## On the effective electron mass, formation energy and band gap of crystals of space group I4/mmm that contain oxygen

The table lists the effective electron mass, formation energy and band gap of 15 crystals of space group I4/mmm that contain oxygen, calculated with PBE in VASP 6.6.1.

| crystal | electron mass (mₑ) | formation energy (eV/atom) | band gap (eV) |
|---|---|---|---|
| Zr2HfO6 | 0.88 | -3.42 | 3.4 |
| Ba2SrCaZr4O12 | 0.51 | -3.25 | 3.2 |
| K2La2Hf3O10 | 1.56 | -3.19 | 3.4 |
| BaSr2Hf4PbO12 | 0.80 | -3.18 | 3.5 |
| SiO2 | 0.60 | -2.80 | 5.4 |
| Ta2O5 | 0.41 | -2.74 | 1.7 |
| Li2MgTa2O7 | 0.45 | -2.55 | 2.2 |
| Li2Ta2PbO7 | 0.46 | -2.46 | 2.2 |
| Li2MgNb2O7 | 0.44 | -2.45 | 1.5 |
| Mg4ZnO5 | 0.34 | -2.44 | 2.6 |
| Ba4CdO5 | 0.49 | -2.14 | 1.7 |
| SiPb2O4 | 0.33 | -1.64 | 1.3 |
| Ca4Sb2O | 0.22 | -1.63 | 0.9 |
| Zn2SiO4 | 0.28 | -1.57 | 1.4 |
| KAgO | 0.59 | -0.83 | 1.5 |

On the whole, a higher formation energy goes with a smaller band gap. Mg4ZnO5 and Ta2O5 depart from this pattern. The formation energy is higher for Mg4ZnO5 (-2.44 eV/atom) than for Ta2O5 (-2.74 eV/atom), yet the band gap of Mg4ZnO5, at 2.6 eV, is larger than the 1.7 eV found for Ta2O5. The largest band gap in the table belongs to SiO2, the smallest band gap to Ca4Sb2O. A mean band gap of 3.4 eV is found for the 3 crystals that contain hafnium, compared with 2.1 eV for the rest.